## Table of density and Young's modulus, crystals that contain tantalum

The table lists 13 crystals that contain tantalum with their density and Young's modulus, calculated with SevenNet-0+D3(BJ) in SevenNet.

```json
[
  {"crystal": "KTaO3 (cubic perovskite)", "density (g/cm³)": 6.91, "Young's modulus (GPa)": 290},
  {"crystal": "TaGaO4 (P2/c)", "density (g/cm³)": 8.09, "Young's modulus (GPa)": 209},
  {"crystal": "YTaO4 (P2_1/c)", "density (g/cm³)": 6.97, "Young's modulus (GPa)": 205},
  {"crystal": "YTaO4 (P2_1)", "density (g/cm³)": 7.70, "Young's modulus (GPa)": 197},
  {"crystal": "TaNbGa2O8 (P2)", "density (g/cm³)": 6.94, "Young's modulus (GPa)": 195},
  {"crystal": "NaLiTa2O6 (Pmm2)", "density (g/cm³)": 6.49, "Young's modulus (GPa)": 195},
  {"crystal": "Y2TaNbO8 (P-1)", "density (g/cm³)": 6.02, "Young's modulus (GPa)": 195},
  {"crystal": "La2YTaO7 (Cmmm)", "density (g/cm³)": 6.77, "Young's modulus (GPa)": 173},
  {"crystal": "TaCuO3 (R-3c)", "density (g/cm³)": 8.72, "Young's modulus (GPa)": 165},
  {"crystal": "KTaO3 (Cmmm)", "density (g/cm³)": 6.57, "Young's modulus (GPa)": 161},
  {"crystal": "LiTaO2 (P6_3/mmc)", "density (g/cm³)": 9.66, "Young's modulus (GPa)": 148},
  {"crystal": "Ta5NbO15 (P1)", "density (g/cm³)": 7.49, "Young's modulus (GPa)": 139},
  {"crystal": "NaLi3Ta2Nb2O12 (Cm)", "density (g/cm³)": 4.39, "Young's modulus (GPa)": 44}
]
```

The density does not follow the Young's modulus in any clear way here. A mean density of 6.21 g/cm³ is found for the 4 crystals that contain niobium, against 7.54 g/cm³ for the rest.